## Crystals that contain indium, calculated density and volume per atom

This page collects calculated density and volume per atom for 10 crystals that contain indium. The calculations were carried out in SevenNet 0.13.0 at the SevenNet-0 level. The mean atomic mass column is obtained from the formula alone, not from the calculations.

```
crystal             density (g/cm³)  mean atomic mass (u)  volume per atom (Å³)
AlGa3In2Sb6 (P3m1)            5.146                   100                  32.2
Ga3InSb2As2 (Pm)              5.258                    90                  28.3
In7As2P5 (R3m)                4.823                    79                  27.3
GaIn3AsP3 (Cm)                4.721                    73                  25.6
In2Ag3Au3Sn (P3m1)            9.821                   140                  23.7
GaInBAs3 (P3m1)               5.336                    70                  21.8
InAg3O2 (R-3m)                7.047                    78                  18.5
AlInCO (P3m1)                 4.790                    42                  14.7
ScInN2 (R-3m)                 6.364                    47                  12.3
Sc6AlInN8 (C2/m)              4.804                    33                  11.3
```

Among the listed crystals, the volume per atom is largest for AlGa3In2Sb6, at 32.2 Å³, and smallest for Sc6AlInN8, at 11.3 Å³. Crystals with a larger volume per atom tend to have a higher mean atomic mass as well. This does not hold for every pair. Ga3InSb2As2 has a larger volume per atom than In2Ag3Au3Sn (28.3 Å³ against 23.7 Å³), but a lower mean atomic mass (90 u against 140 u). The 4 crystals that contain gallium have a mean volume per atom of 27.0 Å³, the others one of 18.0 Å³.